### Minimum direct gap, electron affinity, mean nearest-neighbour distance and surface energy for a set of films that contain tellurium

Below are the minimum direct gap, electron affinity, mean nearest-neighbour distance and surface energy of 18 films that contain tellurium, all calculated in VASP at the PBEsol level.

| crystal | crystal structure | film | minimum direct gap (eV) | electron affinity (eV) | mean nearest-neighbour distance (Å) | surface energy (J/m²) |
|---|---|---|---|---|---|---|
| Li2Te(111) | antifluorite | 14.9 Å | 3.053 | 1.9 | 2.761 | 0.271 |
| Mg2Zn2Te3S(010) | Cm | 4.3 Å | 2.744 | 3.1 | 2.441 | 0.271 |
| Zn5Te4Se(11-20) | R3m | 4.2 Å | 2.395 | 3.0 | 2.503 | 0.271 |
| ZnCd4Te4Se(11-20) | R3m | 6.7 Å | 1.490 | 3.8 | 2.668 | 0.293 |
| ZnCd4Te5(11-20) | R3m | 9.1 Å | 1.485 | 3.8 | 2.719 | 0.255 |
| Cd2TeSe(11-20) | R3m | 6.7 Å | 1.422 | 4.0 | 2.642 | 0.304 |
| Pb5Te2Se2S(11-20) | R3m | 4.4 Å | 1.418 | 3.4 | 2.821 | 0.263 |
| TlBiTeSe(11-20) | R3m | 4.4 Å | 1.293 | 3.6 | 2.823 | 0.277 |
| Mg3Te2S(11-20) | P-3m1 | 8.0 Å | 1.160 | 3.8 | 2.612 | 0.519 |
| Zn3Hg2Te5(100) | I-4m2 | 6.6 Å | 0.972 | 3.9 | 2.654 | 0.282 |
| Sn4PbTe4Se(100) | I4/mmm | 4.4 Å | 0.943 | 3.7 | 2.914 | 0.262 |
| LaCuTeO(100) | P4/nmm | 4.1 Å | 0.915 | 2.8 | 2.360 | 0.589 |
| Pb2TeSe(11-20) | R-3m | 9.0 Å | 0.911 | 3.9 | 2.908 | 0.355 |
| Bi3SbTe5Se(010) | Cm | 8.6 Å | 0.752 | 4.2 | 2.814 | 0.409 |
| CdSiTeC(11-20) | R3m | 5.8 Å | 0.724 | 4.5 | 2.061 | 0.548 |
| WSnTe2S2(110) | Imm2 | 5.4 Å | 0.602 | 4.7 | 2.491 | 0.287 |
| Ag2Te(010) | P2_1/c | 6.6 Å | 0.479 | 4.4 | 2.712 | 0.305 |
| Pb4Te2SeS(010) | C2/m | 11.0 Å | 0.337 | 4.3 | 2.939 | 0.461 |

The largest minimum direct gap belongs to Li2Te(111) (3.053 eV), the smallest to Pb4Te2SeS(010) (0.337 eV). Crystals with a larger electron affinity mostly have a smaller minimum direct gap. The trend fails for ZnCd4Te4Se(11-20) against LaCuTeO(100). With the larger electron affinity (3.8 eV against 2.8 eV), ZnCd4Te4Se(11-20) has the larger minimum direct gap (1.490 eV against 0.915 eV). The 5 crystals that contain zinc average 1.817 eV in minimum direct gap, the others 1.078 eV.